The following table covers 6 crystals that contain iodine. It shows their calculated formation energy, elastic constant C13 and Debye temperature, obtained with PBEsol in VASP 6.6.1.

```json
[
  {"crystal": "CuAuI2 (R3m)", "formation energy (eV/atom)": -0.1460, "C13 (GPa)": 39, "elastic Debye temperature (K)": 125.5},
  {"crystal": "AgI (wurtzite)", "formation energy (eV/atom)": -0.3540, "C13 (GPa)": 28, "elastic Debye temperature (K)": 109.3},
  {"crystal": "CsGeI2Br (P4/mmm)", "formation energy (eV/atom)": -1.0786, "C13 (GPa)": 10, "elastic Debye temperature (K)": 165.1},
  {"crystal": "CsSnI2Br (P4/mmm)", "formation energy (eV/atom)": -1.1824, "C13 (GPa)": 6, "elastic Debye temperature (K)": 132.1},
  {"crystal": "RbKIBr (P4/mmm)", "formation energy (eV/atom)": -1.7263, "C13 (GPa)": 4, "elastic Debye temperature (K)": 133.6},
  {"crystal": "CsRbICl (P4mm)", "formation energy (eV/atom)": -1.7950, "C13 (GPa)": 4, "elastic Debye temperature (K)": 109.2}
]
```

Most crystals with a higher elastic constant C13 also have a higher formation energy. This is a tendency, not a strict rule.